**Worked example: density and volume per atom of crystals of space group C2/m that contain tin**

Consider the following 10 crystals of space group C2/m that contain tin. Their density and volume per atom were calculated using MACE at the MACE-MPA-0 level, and the results are given in the table. The mean atomic mass is simply worked out from the formula, and so stands apart from the calculated values.

| crystal | density (g/cm³) | mean atomic mass (u) | volume per atom (Å³) |
|---|---|---|---|
| Pd3Sn4 | 8.883 | 113.4 | 21.21 |
| ZrHf2SnO8 | 8.650 | 57.9 | 11.12 |
| SnPbO3 | 8.239 | 74.8 | 15.07 |
| SnPb5Te6 | 7.599 | 160.0 | 34.97 |
| GeSnTe2 | 6.223 | 111.6 | 29.79 |
| SnO2 | 5.768 | 50.2 | 14.46 |
| Sr2ZrSnO6 | 5.692 | 48.1 | 14.04 |
| Ga4SnO8 | 5.581 | 40.4 | 12.03 |
| Al2Sn2O7 | 4.634 | 36.7 | 13.14 |
| TiMo2SnS8 | 4.125 | 51.2 | 20.63 |

The volume per atom is largest for SnPb5Te6 (34.97 Å³) and smallest for ZrHf2SnO8 (11.12 Å³). The mean atomic mass and the volume per atom broadly rise together: the crystals with a higher mean atomic mass are, for the most part, those with a larger volume per atom. This does not hold for every pair. Although the mean atomic mass of ZrHf2SnO8 (57.9 u) is higher than that of Sr2ZrSnO6 (48.1 u), the volume per atom of ZrHf2SnO8 is smaller: 11.12 Å³ against 14.04 Å³. The 6 crystals that contain oxygen have a mean volume per atom of 13.31 Å³, while the others average 26.65 Å³.